## Densities for a set of crystals of three elements

The densities in the following table were computed in VASP 6.6.1 with PBE, for 16 crystals of three elements. The mean atomic mass is given by the formula alone, so it is not a calculated result.

<table>
<tr><th>crystal</th><th>structure</th><th>density (g/cm³)</th><th>mean atomic mass (u)</th></tr>
<tr><td>HfPb3I3</td><td>Pm-3m</td><td>7.27</td><td>168.68</td></tr>
<tr><td>Ta2Bi2O</td><td>P4/mmm</td><td>9.51</td><td>159.17</td></tr>
<tr><td>HfPb5O2</td><td>P-4m2</td><td>9.40</td><td>155.81</td></tr>
<tr><td>GaBiSe3</td><td>cubic perovskite</td><td>6.79</td><td>103.12</td></tr>
<tr><td>Tb2GeO</td><td>I-4m2</td><td>7.55</td><td>101.62</td></tr>
<tr><td>HfSn2Se6</td><td>P1</td><td>5.34</td><td>98.86</td></tr>
<tr><td>KHfAs</td><td>P4/mmm</td><td>4.40</td><td>97.50</td></tr>
<tr><td>Nb2Sn2S</td><td>P4/mmm</td><td>6.78</td><td>91.06</td></tr>
<tr><td>Sn2PbO3</td><td>P4/nmm</td><td>6.85</td><td>82.10</td></tr>
<tr><td>ZrPb2O4</td><td>Cmce</td><td>8.37</td><td>81.37</td></tr>
<tr><td>AlTl2O4</td><td>Pm</td><td>7.08</td><td>71.39</td></tr>
<tr><td>NaMgBr3</td><td>cubic perovskite</td><td>3.18</td><td>57.40</td></tr>
<tr><td>ScAl3As4</td><td>I-43m</td><td>4.89</td><td>53.20</td></tr>
<tr><td>CrInF3</td><td>cubic perovskite</td><td>4.88</td><td>44.76</td></tr>
<tr><td>Sr2B2C</td><td>P-3m1</td><td>3.76</td><td>41.77</td></tr>
<tr><td>AlGa2N3</td><td>Imm2</td><td>5.07</td><td>34.74</td></tr>
</table>

On the whole, the density tends to be higher where the mean atomic mass is higher. GaBiSe3 and ZrPb2O4 go against this. The mean atomic mass of GaBiSe3 is higher (103.12 u against 81.37 u), but its density is lower than that of ZrPb2O4 (6.79 g/cm³ against 8.37 g/cm³).

The larger volume per atom of GaBiSe3 accounts for its lower density. It is 25.2 Å³, against 16.2 Å³ for ZrPb2O4, which more than makes up for the heavier atoms of GaBiSe3. Taking the 6 crystals that contain oxygen on their own, their density averages 8.13 g/cm³, against 5.24 g/cm³ for the rest.